Calculations with VASP at the PBE level have now been completed for 9 crystals that contain titanium, and the table gives their net spin moments per atom. Relaxation of the structures had been done with PBEsol before this step. As for the mean atomic mass, it is given by the formula rather than computed.

```
crystal	structure	net moment per atom (μB)	mean atomic mass (u)
Ti4NiRh5	P4/mmm	0.033	76
TiSi2SnC2	P3m1	0.061	41
TiCu2Au	P4/mmm	0.132	93
TiNbCo4	Pmma	0.133	63
Ti4NiRu5	P4/mmm	0.143	76
TiCo8W3	P-4m2	0.199	89
Ba2TiFeO6	P4/mmm	0.341	47
HfTi2Cr2N5	R3m	0.493	45
TiBr2	fluorite	0.667	69
```

At 0.667 μB, the net spin moment per atom of TiBr2 is the largest in the set, while Ti4NiRh5 comes lowest with 0.033 μB. As far as this table goes, knowing the mean atomic mass says little about the net spin moment per atom.